# Values of maximum shift of a host atom and defect formation energy in hydrogen interstitials in crystals that contain carbon

The following table gives calculated maximum shift of a host atom and defect formation energy for 11 hydrogen interstitials in crystals that contain carbon. The calculations used PET-OMat-S as implemented in UPET 0.3.1.

| crystal | crystal structure | defect | max. shift of a host atom (Å) | defect formation energy (eV) |
|---|---|---|---|---|
| Si6Ge3C | Cm | H interstitial, cell of 31 atoms | 0.6 | -0.2 |
| Si7C | P-43m | H interstitial, cell of 33 atoms | 1.6 | 0.2 |
| Ga13C2 | R-3m | H interstitial, cell of 31 atoms | 1.4 | 0.4 |
| Si2GeC | P-4m2 | H interstitial, cell of 33 atoms | 1.3 | 0.6 |
| HfC | rock salt | H interstitial, cell of 33 atoms | 0.1 | 0.7 |
| GePbC2 | P-4m2 | H interstitial, cell of 33 atoms | 0.2 | 0.7 |
| Zr4HfC2N3 | R3m | H interstitial, cell of 31 atoms | 0.1 | 1.1 |
| Hf2Ti4C3N3 | Cm | H interstitial, cell of 25 atoms | 0.1 | 1.3 |
| TiVCN | R3m | H interstitial, cell of 29 atoms | 0.2 | 1.4 |
| SiGe2C3 | Cm | H interstitial, cell of 37 atoms | 0.1 | 1.6 |
| TaNb2C3 | P2/m | H interstitial, cell of 25 atoms | 0.2 | 1.7 |

In most pairs of crystals, the one whose maximum shift of a host atom is larger has the lower defect formation energy. One departure from the trend concerns the H interstitial in TiVCN and the H interstitial in HfC. The maximum shift of a host atom is 0.2 Å for the H interstitial in TiVCN and 0.1 Å for the H interstitial in HfC, while the defect formation energy is 1.4 eV and 0.7 eV respectively, so the defect formation energy of the H interstitial in TiVCN is higher.

The mean defect formation energy is 1.3 eV for the 3 crystals that contain nitrogen and 0.7 eV for all other crystals in the table. Of all entries, the highest defect formation energy belongs to the H interstitial in TaNb2C3 (1.7 eV) and the lowest defect formation energy to the H interstitial in Si6Ge3C (-0.2 eV).

Defect energies are stated for neutral defects, with atoms exchanged against the pure elements.